**Surface energy and mean nearest-neighbour distance of films that contain carbon from calculation**

For 10 films that contain carbon I calculated the surface energy and mean nearest-neighbour distance with PET-MAD-S 1.6, running the calculations in UPET. The results are in the table that follows.

```
crystal	crystal structure	film	surface energy (J/m²)	mean nearest-neighbour distance (Å)
CdCN2(10-10)	R-3m	6.1 Å	0.72	1.45
SiPbC2(11-20)	R3m	8.5 Å	1.11	1.95
Si3Ge2C(100)	Imm2	7.2 Å	1.20	2.02
GeSiC2(11-20)	R3m	4.7 Å	1.94	1.66
TaGaC2(11-20)	R3m	6.9 Å	2.03	1.98
Zr2AlC(11-20)	P6_3/mmc	6.6 Å	2.06	2.30
Zr3CN2(10-10)	P-3m1	8.5 Å	2.89	2.16
Ta3CN2(010)	Amm2	18.4 Å	3.10	2.07
ZrC(110)	rock salt	8.3 Å	3.51	2.27
Ti2CN(100)	Pmmn	9.0 Å	3.53	2.03
```

On the whole, the surface energy is higher where the mean nearest-neighbour distance is larger, though not in every case. The tendency does not hold for Zr2AlC(11-20) and Ti2CN(100). The mean nearest-neighbour distance of Zr2AlC(11-20) is 2.30 Å and that of Ti2CN(100) is 2.03 Å, but the surface energy of Zr2AlC(11-20), 2.06 J/m², is lower than the 3.53 J/m² of Ti2CN(100). Of the crystals in the table, 3 contain silicon. Their mean surface energy is 1.42 J/m², while the others average 2.55 J/m². The surface energy ranges from 0.72 J/m² for CdCN2(10-10) to 3.53 J/m² for Ti2CN(100). The mean nearest-neighbour distance of Si3Ge2C(100) (2.02 Å) is close to that of Ti2CN(100) (2.03 Å). Their surface energies, however, differ clearly, at 1.20 J/m² and 3.53 J/m².